### Crystals that contain lithium and their density, Fermi velocity, mean nearest-neighbour distance and density of states near the Fermi level

The table below lists the density, Fermi velocity, mean nearest-neighbour distance and density of states near the Fermi level of 11 crystals that contain lithium, calculated with WC in SIESTA.

```
crystal	density (g/cm³)	mean Fermi velocity (×10⁵ m/s)	mean nearest-neighbour distance (Å)	DOS within 0.2 eV of the Fermi level (states/eV per atom)
LiIn (Fd-3m)	5.08	6.5	2.9575	0.2
LiAl (Fd-3m)	1.76	5.6	2.7502	0.2
LiMg2Pd (Heusler)	4.02	8.4	2.7904	0.4
Li2InPd (F-43m)	6.07	8.9	2.7534	0.4
Li2Zn (P6/mmm)	3.03	8.5	2.5429	0.4
Li3Au (Fm-3m)	6.02	7.2	2.6926	0.3
LiPdSn2 (Heusler)	7.66	7.9	2.9118	0.5
LiAl2 (fluorite)	1.86	10.9	2.6051	0.4
LiAg (P3m1)	5.65	9.8	2.7557	0.3
Li2Ag (P6/mmm)	4.30	8.1	2.6275	0.4
Li3Ti (Cu3Au type)	1.63	1.2	2.9163	1.7
```

Among these crystals, Li3Ti has the lowest density (1.63 g/cm³) and LiPdSn2 the highest (7.66 g/cm³). The Fermi velocity does not follow the density in any clear way here. Averaged over the 3 crystals that contain palladium, the density is 5.92 g/cm³. The remaining crystals average 3.67 g/cm³.